Crystals that contain magnesium: effective electron mass and band gap

The following table gives the effective electron mass and band gap of 13 crystals that contain magnesium, as calculated with PBEsol in VASP.

| crystal | electron mass (mₑ) | band gap (eV) |
|---|---|---|
| BaYbMg4Bi4 (C2/m) | 0.029 | 0.345 |
| CsMg4AsN2 (P4/mmm) | 0.113 | 0.350 |
| MgZn7O8 (Amm2) | 0.158 | 0.851 |
| Mg3ZnSe4 (P3m1) | 0.159 | 1.867 |
| BaMgSn2O6 (P4/mmm) | 0.188 | 1.260 |
| Mg2NCl (R-3m) | 0.239 | 2.361 |
| Mg4TeSe2S (P2/m) | 0.262 | 0.835 |
| CaMgAl4O8 (F-43m) | 0.363 | 4.431 |
| Mg2HfGeO6 (Cm) | 0.408 | 3.040 |
| CaMgCl4 (P4/mmm) | 0.416 | 3.191 |
| La4MgZnO8 (Cmmm) | 0.552 | 1.430 |
| Sr2MgWO6 (I4/m) | 1.164 | 3.017 |
| MgVAsO6 (Cm) | 2.890 | 2.193 |

Of the crystals in the table, CaMgAl4O8 had the largest band gap, at 4.431 eV, and BaYbMg4Bi4 the smallest, at 0.345 eV. Crystals with a larger band gap generally also had a larger effective electron mass. A comparison of CaMgAl4O8 and MgVAsO6 gave a contrary result: CaMgAl4O8 had a larger band gap (4.431 eV, against 2.193 eV for MgVAsO6), but its effective electron mass was smaller (0.363 mₑ, against 2.890 mₑ). Calculations of this kind did not establish whether all of these crystals could be made, and some of them existed only on paper.